## Band gap and effective hole mass across crystals that contain germanium

Below, 7 crystals that contain germanium are compared by their band gap and effective hole mass. Every entry is a calculated result, obtained with TPSS in VASP. Before these calculations, all structures were relaxed with PBEsol.

| crystal | structure | band gap (eV) | hole mass (mₑ) |
|---|---|---|---|
| Zr2GeSnO8 | Cmm2 | 2.70 | 1.8 |
| Ti2GeSnO8 | Cmm2 | 1.76 | 1.6 |
| Ge3SnS4 | Cm | 0.32 | 0.2 |
| Si2GeSnO8 | Pm | 2.50 | 1.4 |
| Ca2TiGeN4 | I-4 | 3.00 | 2.0 |
| Ge4SnTe5 | Cm | 0.33 | 0.1 |
| SiGeSnC3 | Cm | 0.90 | 0.4 |

The band gap ranges from 0.32 eV for Ge3SnS4 to 3.00 eV for Ca2TiGeN4. The table shows a tendency for the effective hole mass to grow as the band gap grows.

The tendency does not hold for Si2GeSnO8 and Ti2GeSnO8. Of the two, Si2GeSnO8 has the larger band gap, at 2.50 eV compared with 1.76 eV. Its effective hole mass, however, is smaller: 1.4 mₑ compared with 1.6 mₑ. The mean band gap is 2.32 eV for the 3 crystals that contain oxygen. It is 1.14 eV for all other crystals in the table.